### Distance to the site's neighbours and maximum gap near the Fermi level: values for point defects in crystals that contain aluminium

This table collects calculated distance to the site's neighbours and maximum gap near the Fermi level for 19 point defects in crystals that contain aluminium. All values come from r2SCAN calculations carried out in VASP 6.6.1.

| crystal | crystal structure | defect | mean distance to neighbours (Å) | max. gap near the Fermi level (eV) |
|---|---|---|---|---|
| AlInAs2 | I-42d | 25% Pb | 2.8012 | 0.27 |
| AlInCdO4 | Imma | P-doped, cell of 28 atoms | 2.4131 | 0.51 |
| AlCuO2 | P6_3/mmc | 25% Pb | 2.3130 | 0.66 |
| AlIn3As2P2 | Pmm2 | 8.33% Hg | 2.5888 | 0.91 |
| InAlSb2 | P-4m2 | Ge-doped, cell of 32 atoms | 2.5569 | 0.94 |
| Al7GaAs8 | P-4m2 | Pb-doped, cell of 32 atoms | 2.7610 | 1.04 |
| Al2AsP | R3m | 14.3% Sn | 2.5922 | 1.18 |
| Al2Ga2AsP3 | Amm2 | 25% Cd | 2.5027 | 1.38 |
| AlSb | zinc blende | Ge-doped, cell of 32 atoms | 2.4791 | 1.40 |
| Al4As3P | R3m | Ge-doped, cell of 32 atoms | 2.4636 | 1.45 |
| Al3GaP4 | Pmn2_1 | 8.33% Sn | 2.5664 | 1.61 |
| AlGa3P4 | Cm | Si-doped, cell of 32 atoms | 2.3838 | 1.68 |
| AlAs | zinc blende | Se-doped, cell of 32 atoms | 2.5627 | 1.68 |
| Al4C3 | R-3m | Mg-doped, cell of 28 atoms | 2.2243 | 2.06 |
| Ga3AlN4 | Cm | 16.7% Zn | 1.9895 | 2.40 |
| ScAl3O6 | R3 | 16.7% N | 2.0103 | 3.10 |
| MgAlInO4 | Imma | Ge-doped, cell of 28 atoms | 1.9397 | 3.30 |
| AlBO3 | R-3c | Sn-doped, cell of 40 atoms | 2.1874 | 3.52 |
| Al2O3 | R-3c | Sb-doped, cell of 40 atoms | 2.1935 | 3.71 |

At one end of the range stands AlInAs2 with 25% Pb, with a distance to the site's neighbours of 2.8012 Å. At the other stands Ge-doped MgAlInO4, with 1.9397 Å. There is a general tendency for the maximum gap near the Fermi level to be smaller in crystals with a larger distance to the site's neighbours. One exception is Al3GaP4 with 8.33% Sn: its distance to the site's neighbours of 2.5664 Å is larger than the 2.3130 Å of AlCuO2 with 25% Pb, but its maximum gap near the Fermi level, 1.61 eV, is larger than that of AlCuO2 with 25% Pb, 0.66 eV. Crystals that contain arsenic, 7 in number, show a mean distance to the site's neighbours of 2.6103 Å, compared with 2.2714 Å for the rest.